This table lists the surface energy and mean nearest-neighbour distance of 11 films with (001) faces that contain oxygen, calculated with MACE-MPA-0+D3(BJ) in MACE.

```json
[
  {"crystal": "YNbO4(001)", "crystal structure": "P2_1", "film": "10.6 Å", "surface energy (J/m²)": 2.2, "mean nearest-neighbour distance (Å)": 2.03},
  {"crystal": "SiO2(001)", "crystal structure": "P4_12_12", "film": "21.1 Å", "surface energy (J/m²)": 2.1, "mean nearest-neighbour distance (Å)": 1.61},
  {"crystal": "SiGeN2O(001)", "crystal structure": "P2_1", "film": "4.8 Å", "surface energy (J/m²)": 1.6, "mean nearest-neighbour distance (Å)": 1.71},
  {"crystal": "LiNbO3(001)", "crystal structure": "C2/c", "film": "4.9 Å", "surface energy (J/m²)": 1.6, "mean nearest-neighbour distance (Å)": 1.90},
  {"crystal": "TaInO4(001)", "crystal structure": "P2/c", "film": "10.4 Å", "surface energy (J/m²)": 1.5, "mean nearest-neighbour distance (Å)": 1.96},
  {"crystal": "Al2Ga2GeO8(001)", "crystal structure": "C2/m", "film": "22.9 Å", "surface energy (J/m²)": 1.5, "mean nearest-neighbour distance (Å)": 1.84},
  {"crystal": "LaScO3(001)", "crystal structure": "Pnma", "film": "5.6 Å", "surface energy (J/m²)": 1.4, "mean nearest-neighbour distance (Å)": 2.10},
  {"crystal": "Ga2O3(001)", "crystal structure": "C2/m", "film": "11.4 Å", "surface energy (J/m²)": 1.2, "mean nearest-neighbour distance (Å)": 1.86},
  {"crystal": "ZrSiO4(001)", "crystal structure": "I4_1/a", "film": "5.2 Å", "surface energy (J/m²)": 1.2, "mean nearest-neighbour distance (Å)": 1.74},
  {"crystal": "LuVO4(001)", "crystal structure": "I4_1/a", "film": "5.5 Å", "surface energy (J/m²)": 1.0, "mean nearest-neighbour distance (Å)": 1.83},
  {"crystal": "CaMgO4(001)", "crystal structure": "P2_1/c", "film": "10.3 Å", "surface energy (J/m²)": 0.9, "mean nearest-neighbour distance (Å)": 1.73}
]
```

The surface energy doesn't follow the mean nearest-neighbour distance in any obvious pattern across this table.